For 9 crystals that contain silicon, we calculated the density, mean nearest-neighbour distance and formation energy with r2SCAN, using VASP, and collect the results here.

| crystal | density (g/cm³) | mean nearest-neighbour distance (Å) | formation energy (eV/atom) |
|---|---|---|---|
| LaOs2Si2 (I4/mmm) | 10.64 | 2.572 | −0.7791 |
| Pd4Si3Ge (Pm) | 7.99 | 2.447 | −0.4869 |
| CoNi3Si2Ge2 (Pm) | 7.26 | 2.286 | −0.3515 |
| ZnSiO3 (R3c) | 5.59 | 1.819 | −2.2981 |
| HfSi5Ge3C3 (P3m1) | 5.22 | 2.092 | 0.1817 |
| SiGe3 (R3m) | 4.61 | 2.417 | 0.0141 |
| Si5Ge2Sn (Pm) | 3.75 | 2.393 | 0.0741 |
| MgSi2B2 (Pnnm) | 2.47 | 2.087 | 0.1383 |
| TiSiO4 (Pmma) | 1.90 | 1.675 | −3.1100 |

Of all entries, HfSi5Ge3C3 has the highest formation energy, at 0.1817 eV/atom, and TiSiO4 the lowest, at −3.1100 eV/atom. For these crystals, knowing the density says little about the formation energy. Mean formation energy: −0.1137 eV/atom for the 5 crystals that contain germanium, −1.5122 eV/atom for the others.